## Mean nearest-neighbour distance, density and Fermi velocity of crystals with the fcc structure: calculated values

In the table that follows, 9 crystals with the fcc structure are listed together with their mean nearest-neighbour distance, density and Fermi velocity. These values were not measured but calculated, with MS2 in VASP.

```
crystal  mean nearest-neighbour distance (Å)  density (g/cm³)  mean Fermi velocity (×10⁵ m/s)
Ir                                      2.70            22.87                           8.113
Pt                                      2.76            21.76                           4.413
Re                                      2.74            21.30                           7.564
Au                                      2.88            19.38                          13.521
Ru                                      2.66            12.65                           7.103
Pb                                      3.48            11.53                          14.492
Tc                                      2.72            11.48                           7.111
Sb                                      3.32             7.82                          14.580
Al                                      2.84             2.77                          15.070
```

Of all the crystals listed, Pb had the largest mean nearest-neighbour distance and Ru the smallest. Where the Fermi velocity was higher, the mean nearest-neighbour distance was mostly larger too. An exception was found in Ir and Pt. Although the Fermi velocity was higher for Ir (8.113 ×10⁵ m/s) than for Pt (4.413 ×10⁵ m/s), the mean nearest-neighbour distance of Ir was smaller: 2.70 Å against 2.76 Å. Similarly, Al showed a higher Fermi velocity than Pb (15.070 ×10⁵ m/s and 14.492 ×10⁵ m/s, respectively) and nevertheless a mean nearest-neighbour distance that was smaller (2.84 Å and 3.48 Å).